### Computed outward shift of the neighbours and maximum shift of a host atom across point defects in crystals that contain ruthenium

Calculations with GFN1-xTB, carried out in tblite, give the outward shift of the neighbours and maximum shift of a host atom of the 6 point defects in crystals that contain ruthenium listed below.

| crystal | crystal structure | defect | mean outward shift of neighbours (Å) | max. shift of a host atom (Å) |
|---|---|---|---|---|
| Ru | hcp | Ru vacancy, cell of 35 atoms | 0.0 | 0.030 |
| Nb7Ru | I4/mmm | Nb vacancy (site 1 of 3), cell of 31 atoms | −0.1 | 0.089 |
| IrRu3O8 | C2/m | O vacancy (site 3 of 3), cell of 23 atoms | −0.1 | 0.123 |
| TiRu3O8 | R-3 | O vacancy (next to 2 Ru and 1 Ti), cell of 23 atoms | 0.1 | 0.250 |
| RuO2 | P4_2/mnm | Ru vacancy, cell of 23 atoms | 0.3 | 0.296 |
| Ru3PbO8 | Cmmm | O vacancy (next to 1 O, 1 Pb and 2 Ru), cell of 23 atoms | −0.3 | 0.817 |

Within this set, the maximum shift of a host atom and the outward shift of the neighbours do not follow each other in any clear way. The outward shift of the neighbours spans from −0.3 Å for the O vacancy in Ru3PbO8 up to 0.3 Å for the Ru vacancy in RuO2.